**Volume per atom, elastic constant C12, Poisson's ratio and elastic constant C33 of crystals of three elements**

Below are 9 crystals of three elements. For each, the table gives volume per atom, elastic constant C12, Poisson's ratio and elastic constant C33 as calculated with SevenNet-l3i5 in SevenNet 0.13.0.

| crystal | structure | volume per atom (Å³) | C12 (GPa) | Poisson's ratio | C33 (GPa) |
|---|---|---|---|---|---|
| TaMoN | P3m1 | 12.77 | 191.78 | 0.38 | 439.0 |
| ZrWN2 | P-6 | 11.95 | 269.94 | 0.42 | 435.8 |
| Hf3TiC4 | R-3m | 11.98 | 126.90 | 0.21 | 434.3 |
| YSc2N3 | P-3m1 | 12.61 | 96.60 | 0.22 | 353.2 |
| LiAlO2 | R-3m | 8.30 | 96.60 | 0.24 | 242.7 |
| TiNiSi4 | R-3m | 15.03 | 98.04 | 0.36 | 225.8 |
| KCuF2 | P4/mmm | 15.88 | 44.53 | 0.33 | 78.1 |
| GaInSb2 | R3m | 33.32 | 23.72 | 0.30 | 52.0 |
| KBrO4 | I4_1/a | 17.62 | 12.96 | 0.29 | 21.1 |

The elastic constant C12 follows the elastic constant C33 in most cases. A higher elastic constant C33 tends to mean a higher elastic constant C12. An example that breaks the trend is YSc2N3, whose elastic constant C33 of 353.2 GPa is higher than the 225.8 GPa of TiNiSi4, but whose elastic constant C12 of 96.60 GPa is lower than the 98.04 GPa of TiNiSi4. Similar elastic constant C33 does not mean similar elastic constant C12 here. ZrWN2 and Hf3TiC4 have 435.8 GPa and 434.3 GPa, but 269.94 GPa and 126.90 GPa. The highest elastic constant C33 is that of TaMoN, at 439.0 GPa. The lowest elastic constant C33 is that of KBrO4, at 21.1 GPa. Split the table by whether the crystals contain nitrogen. The 3 that do have a mean elastic constant C33 of 409.3 GPa. The others average 175.7 GPa.